### Computed volume per atom and density for crystals that contain oxygen

Each row of the table is one of 11 crystals that contain oxygen. The columns give the volume per atom and density. These are results of PET-OMAD-S+D3(BJ) calculations in UPET.

| crystal | structure | volume per atom (Å³) | density (g/cm³) |
|---|---|---|---|
| Hf3TiO8 | I-42m | 10.50 | 9.4 |
| AlBiO3 | R3c | 10.73 | 8.8 |
| ZrHfO4 | Pc | 10.88 | 8.5 |
| Bi2S2O | P4/nmm | 20.69 | 8.0 |
| Sr2ZrHfO6 | Fm-3m | 13.67 | 6.6 |
| Ta3NbO10 | Amm2 | 16.89 | 5.6 |
| Y2O3 | R-3c | 14.00 | 5.4 |
| SrTiO3 | P4/mbm | 11.53 | 5.3 |
| BaZrB2O6 | R-3 | 12.74 | 4.5 |
| GeO2 | P3_121 | 13.08 | 4.4 |
| CO2 | P4_12_12 | 7.45 | 3.3 |

The largest volume per atom in the table belongs to Bi2S2O, at 20.69 Å³. The smallest belongs to CO2, at 7.45 Å³. For these crystals, knowing the density does not help to guess the volume per atom. Mean atomic mass in u, divided by volume per atom in Å³, gives the density up to a factor. This factor is 1.6605 for g/cm³.